Change in volume per atom and distance to the site's neighbours for a set of point defects in crystals that contain scandium

We calculated the change in volume per atom and distance to the site's neighbours for 12 point defects in crystals that contain scandium and collected the results in the table below. The method was PET-OMAD-S, and the program was UPET.

| crystal | crystal structure | defect | change in volume (%) | mean distance to neighbours (Å) |
|---|---|---|---|---|
| ScInN2 | R-3m | Ti-doped, cell of 32 atoms | -1.5 | 2.17 |
| Sc6FeSb2 | P-62m | Ge-doped, cell of 27 atoms | -1.3 | 2.91 |
| Sc9ZrIn2 | P4/mmm | 11.1% Hf | -0.9 | 3.12 |
| ScN | rock salt | 3.7% Ti | -0.8 | 2.15 |
| Sc2PCl3 | P4/mmm | 16.7% S | 0.5 | 2.51 |
| ScCu2 | I4/mmm | Li-doped, cell of 27 atoms | 0.7 | 2.72 |
| ScAlGaN3 | P3m1 | Zr-doped, cell of 24 atoms | 1.2 | 2.19 |
| Sc4Ga2InN7 | I4mm | 14.3% O | 1.3 | 2.31 |
| Sc2O3 | R-3c | Y-doped, cell of 40 atoms | 1.4 | 2.24 |
| Sc3AlN4 | Cmmm | 25% C | 3.4 | 2.23 |
| Sc3GaN4 | R-3m | 6.25% S | 3.6 | 2.38 |
| LiScSn | half-Heusler | Pb-doped, cell of 24 atoms | 4.6 | 2.95 |

The distance to the site's neighbours was largest for Sc9ZrIn2 with 11.1% Hf at 3.12 Å and smallest for ScN with 3.7% Ti at 2.15 Å. We also compared the change in volume per atom with the distance to the site's neighbours, but in this table the two showed no clear relation. The mean distance to the site's neighbours was 2.24 Å for the 6 crystals that contain nitrogen and 2.74 Å for all the others.